Films that contain silicon: surface energy and mean nearest-neighbour distance

This table covers 8 films that contain silicon. For each crystal it gives the surface energy and mean nearest-neighbour distance. The values come from calculations with SevenNet-0, run in SevenNet 0.13.0.

| crystal | crystal structure | film | surface energy (J/m²) | mean nearest-neighbour distance (Å) |
|---|---|---|---|---|
| SiGeN2O(010) | Cc | 5.7 Å | 1.781 | 1.68 |
| ScCo2Si2(100) | I4/mmm | 5.6 Å | 1.958 | 2.35 |
| VFeCoSi(110) | F-43m | 8.0 Å | 1.643 | 2.38 |
| TiNiSi(001) | Pnma | 10.5 Å | 2.044 | 2.39 |
| LaRhSi3(100) | I4mm | 6.4 Å | 0.972 | 2.53 |
| WSiGe(110) | I4mm | 9.2 Å | 0.946 | 2.54 |
| Ti2Si3Ge(100) | C2 | 4.2 Å | 1.123 | 2.55 |
| LaAu2Si2(100) | I4/mmm | 4.4 Å | 0.721 | 2.64 |

The mean nearest-neighbour distance ranges from 1.68 Å for SiGeN2O(010) to 2.64 Å for LaAu2Si2(100). The table shows a tendency. The mean nearest-neighbour distance mostly falls as the surface energy grows. TiNiSi(001) and SiGeN2O(010) go against this tendency. The surface energy of TiNiSi(001) is higher, at 2.044 J/m² against 1.781 J/m². Yet its mean nearest-neighbour distance is larger, at 2.39 Å against 1.68 Å.